# Calculated volume per atom and net spin moment per atom outside the frozen 4f shells for a set of crystals of space group Imma

The volume per atom and net spin moment per atom outside the frozen 4f shells of 7 crystals of space group Imma were determined by PBE calculations in VASP and are presented below.

```
crystal     volume per atom (Å³)  net moment per atom, without frozen 4f (μB)
LaPr2Mn5Ge                  21.4                                          1.8
Pr3GaCo5                    18.7                                          0.6
Tb3Co5Si                    16.3                                          0.3
TbV2Ir3                     17.1                                          0.1
Pr3Ni4PdSi                  18.5                                          0.0
ErCo3Si2                    13.4                                          0.0
DyCrB2                      13.3                                          0.0
```

The net spin moment per atom outside the frozen 4f shells generally follows the volume per atom, being larger in crystals whose volume per atom is larger. This tendency is not without exceptions. Although Pr3Ni4PdSi has the larger volume per atom (18.5 Å³ against 16.3 Å³ for Tb3Co5Si), its net spin moment per atom outside the frozen 4f shells of 0.0 μB is smaller than that of Tb3Co5Si, 0.3 μB. The mean volume per atom is 19.5 Å³ for the 3 crystals that contain praseodymium and 15.0 Å³ for all others.